Crystals of three elements compared by static permittivity, refractive index and density

The table covers 13 crystals of three elements. Each row gives static permittivity, refractive index and density as calculated with PBEsol, using the unnamed plane-wave code.

```
crystal   structure  static relative permittivity  long-wavelength refractive index  density (g/cm³)
Zn3BeTe4      P-43m                         10.79                               2.9             5.64
ZnBeTe2       P-4m2                         10.08                               2.9             5.50
Zr3SnO8       I-42m                         62.57                               2.3             6.40
LiNbO3          R3c                         38.56                               2.3             4.67
YNbO4        I4_1/a                         21.03                               2.2             5.61
LaAlO3         R-3c                         27.05                               2.2             6.58
LuBO3          R-3c                         12.82                               1.9             6.94
Si2N2O       Cmc2_1                          6.30                               1.8             2.78
Rb2PtCl6      Fm-3m                          6.49                               1.8             3.96
Si2SnO6          C2                          5.86                               1.7             3.54
RbReO4       I4_1/a                          5.34                               1.6             4.96
Li2PbF6        P321                          8.50                               1.6             5.12
Li2SnF6        P321                          7.61                               1.5             3.94
```

Si2N2O has the lowest density, 2.78 g/cm³, and LuBO3 the highest, 6.94 g/cm³. As a rule, though not a strict one, a crystal with a higher density also has a higher static permittivity. Against this tendency, Zn3BeTe4 has a higher density than LiNbO3 (5.64 g/cm³ against 4.67 g/cm³) and yet a lower static permittivity (10.79 against 38.56).